Table: distance to the site's neighbours, change in volume per atom and substitution energy, mercury-doped crystals

For each of 7 mercury-doped crystals, the distance to the site's neighbours, change in volume per atom and substitution energy were calculated with PBEsol, using the unnamed plane-wave code, and are entered in the table.

\begin{tabular}{lrrrrr}
\hline
crystal & crystal structure & defect & mean distance to neighbours (Å) & change in volume (\%) & substitution energy (eV) \\
\hline
NbAl3 & I4/mmm & Hg-doped, cell of 36 atoms & 2.8514 & 0.94 & 0.974 \\
Al6InSb7 & R3m & Hg-doped, cell of 56 atoms & 2.7514 & -0.27 & 0.530 \\
Ga3AlAs4 & Pm-3m & Hg-doped, cell of 32 atoms & 2.7704 & 1.42 & 1.025 \\
ScGaIn2O6 & R3 & Hg-doped, cell of 40 atoms & 2.3102 & 0.67 & 4.523 \\
LuCu2O4 & I4\_1/a & Hg-doped, cell of 28 atoms & 2.2248 & 3.36 & 1.528 \\
Al2Ga4As5N & Pm & Hg-doped, cell of 24 atoms & 2.5425 & 1.33 & 1.540 \\
Ga2S3 & Cc & Hg-doped, cell of 40 atoms & 2.5174 & 0.59 & 2.215 \\
\hline
\end{tabular}

There is a general tendency here for a larger distance to the site's neighbours to go with a lower substitution energy. Hg-doped Ga2S3 goes against this: its distance to the site's neighbours is larger than that of Hg-doped LuCu2O4 (2.5174 Å against 2.2248 Å), yet its substitution energy of 2.215 eV is higher than the 1.528 eV of Hg-doped LuCu2O4. Averaged over the 4 crystals that contain aluminium, the distance to the site's neighbours is 2.7289 Å. The remaining crystals average 2.3508 Å. The defect energies are for neutral defects, with atoms exchanged with the pure elements.